Volume per atom, density and minimum optical phonon frequency of crystals that contain titanium

The table below lists the volume per atom, density and minimum optical phonon frequency of 9 crystals that contain titanium, all calculated with SevenNet-l3i5 in SevenNet.

```
crystal	structure	volume per atom (Å³)	density (g/cm³)	min. optical phonon at Γ (cm⁻¹)
YTiO3	R-3c	11.775	5.2	-134.2
HfTi2VO8	Cmmm	11.082	5.7	-86.8
Hf2TiCrN4	Pmm2	10.656	10.0	-75.8
ZrTi2Mo3N6	P3m1	10.468	7.4	-75.0
TiTaO4	Cmc2_1	12.612	6.4	-52.3
Sr2TiGeO6	Fm-3m	11.816	5.5	56.5
HfTi2TaO8	Cmmm	11.629	6.9	67.1
HfTi2WSi4	Pm	15.299	7.7	105.0
Ti3Al	P6_3/mmc	16.674	4.2	122.8
```

For minimum optical phonon frequency, the extremes are Ti3Al (122.8 cm⁻¹), with the highest value, and YTiO3 (-134.2 cm⁻¹), with the lowest value. On the whole, volume per atom and minimum optical phonon frequency go together here: where the volume per atom is larger, the minimum optical phonon frequency is usually higher too. Exceptions exist. Take YTiO3: its volume per atom, 11.775 Å³, is larger than that of ZrTi2Mo3N6, 10.468 Å³. Yet its minimum optical phonon frequency, -134.2 cm⁻¹, is lower than that of ZrTi2Mo3N6, -75.0 cm⁻¹.

In the phonon table, a negative frequency stands for an imaginary one. It means the structure is not stable in this form.